We collect here the surface energy and mean nearest-neighbour distance of 11 films with (111) faces that contain cobalt. Each value was computed with PET-OMat-S using UPET.

```
crystal     crystal structure    film  surface energy (J/m²)  mean nearest-neighbour distance (Å)
Al3Co(111)         Cu3Au type  10.9 Å                  0.862                                 2.57
CoSi2(111)           fluorite   6.2 Å                  1.277                                 2.29
CoPt3(111)         Cu3Au type   6.6 Å                  1.612                                 2.69
TiCo3(111)         Cu3Au type   4.1 Å                  2.183                                 2.43
Co3Ag(111)         Cu3Au type   4.3 Å                  1.363                                 2.41
FeCo3(111)         Cu3Au type   6.0 Å                  2.172                                 2.48
Co(111)                   fcc   4.0 Å                  2.031                                 2.40
MnCo3(111)         Cu3Au type   3.9 Å                  2.175                                 2.39
Co3Mo(111)         Cu3Au type   8.2 Å                  2.344                                 2.42
CoPd3(111)         Cu3Au type   4.5 Å                  1.395                                 2.58
TaCo3(111)         Cu3Au type  10.4 Å                  2.413                                 2.53
```

The table shows no clear relation between the mean nearest-neighbour distance and the surface energy. At 2.413 J/m², the surface energy of TaCo3(111) is the highest in the set. At 0.862 J/m², that of Al3Co(111) is the lowest.